## Crystals that contain silicon: maximum zone-centre phonon frequency without LO shift, elastic constant C33, Young's modulus and Debye temperature

Listed below are 10 crystals that contain silicon together with their maximum zone-centre phonon frequency without LO shift, elastic constant C33, Young's modulus and Debye temperature. These values were obtained from calculations with MACE-MPA-0 performed in MACE.

| crystal | max. phonon at Γ, no LO shift (cm⁻¹) | C33 (GPa) | Young's modulus (GPa) | elastic Debye temperature (K) |
|---|---|---|---|---|
| VWSi4 (I4_1/amd) | 385.38 | 529.36 | 376.88 | 639 |
| ScTaSi2O8 (I-4m2) | 998.15 | 456.51 | 247.96 | 641 |
| MoSiAs (P4/nmm) | 349.03 | 325.95 | 215.53 | 454 |
| Mn2Si5 (P4/mmm) | 427.04 | 308.70 | 196.34 | 583 |
| AlIr2Si2 (P-3m1) | 369.88 | 283.17 | 195.03 | 359 |
| VMoSiC (P3m1) | 555.16 | 260.75 | 194.39 | 492 |
| ScHfSi (P6_3/mmc) | 308.41 | 245.49 | 135.97 | 332 |
| NiSiBi2O6 (R3) | 710.26 | 171.62 | 159.73 | 395 |
| MgHfSi (P6_3/mmc) | 400.97 | 162.76 | 155.65 | 371 |
| SrHfRu2Si2 (P4mm) | 322.19 | 99.02 | 105.71 | 291 |

The elastic constant C33 ranged from 99.02 GPa for SrHfRu2Si2 to 529.36 GPa for VWSi4. On the whole, the Young's modulus increased with the elastic constant C33, so that crystals with a higher elastic constant C33 mostly had a higher Young's modulus. This did not hold for ScHfSi and NiSiBi2O6. The elastic constant C33 of ScHfSi, 245.49 GPa, exceeded that of NiSiBi2O6, 171.62 GPa, but the Young's modulus of ScHfSi was lower, at 135.97 GPa against 159.73 GPa. Averaged over the 3 crystals that contain hafnium, the elastic constant C33 was 169.09 GPa, compared with 333.72 GPa for the remaining crystals.